The table holds the maximum shift of a host atom, outward shift of the neighbours and defect formation energy of 12 point defects in crystals that contain indium. All values are my own calculations with PBE, run in VASP.

```
crystal,crystal structure,defect,max. shift of a host atom (Å),mean outward shift of neighbours (Å),defect formation energy (eV)
AlGaInN3,P3m1,"Al vacancy (site 2 of 2), cell of 35 atoms",0.478,0.423,8.0
GaInN2,P3m1,"Ga vacancy, −1% biaxial strain in the (0001) plane, cell of 35 atoms",0.341,0.325,6.7
In2PN,R3m,"In vacancy (next to 3 N and 1 P), cell of 27 atoms",0.510,0.307,3.5
GdInN2,R-3m,"In vacancy, cell of 27 atoms",0.190,0.188,4.0
MgGaInO4,R3m,"In-on-Ga antisite, cell of 28 atoms",0.135,0.126,1.3
GaInSb2,P-4m2,"Sb-on-In antisite, cell of 32 atoms",0.124,0.116,1.3
InPd5As,P4/mmm,"In-on-As antisite, cell of 28 atoms",0.108,0.106,1.0
GaInAs2,P3m1,"As-on-Ga antisite, cell of 36 atoms",0.141,0.103,1.5
In4As3P,P3m1,"As-on-P antisite, cell of 32 atoms",0.075,0.059,0.0
AlInCu2O4,P-3m1,"O vacancy (next to 3 Al and 1 Cu), cell of 31 atoms",0.460,-0.098,5.1
In4Sb2AsP,P-42m,"P-on-Sb antisite, cell of 32 atoms",0.203,-0.202,-0.2
AlInP2,R3m,"In vacancy, cell of 27 atoms",0.386,-0.242,3.9
```

The Al vacancy in AlGaInN3 has the highest defect formation energy in the table, 8.0 eV, and the P-on-Sb antisite in In4Sb2AsP the lowest, -0.2 eV. There is a tendency for the defect formation energy to be higher in crystals whose maximum shift of a host atom is larger, but it does not hold for every pair. Compare the In vacancy in In2PN with the Ga vacancy in GaInN2: the first has the larger maximum shift of a host atom (0.510 Å against 0.341 Å) and still the lower defect formation energy (3.5 eV against 6.7 eV). The 4 crystals that contain nitrogen have a mean defect formation energy of 5.5 eV, the others one of 1.7 eV.

These are neutral defects. Any atoms added or removed are exchanged with the pure elements.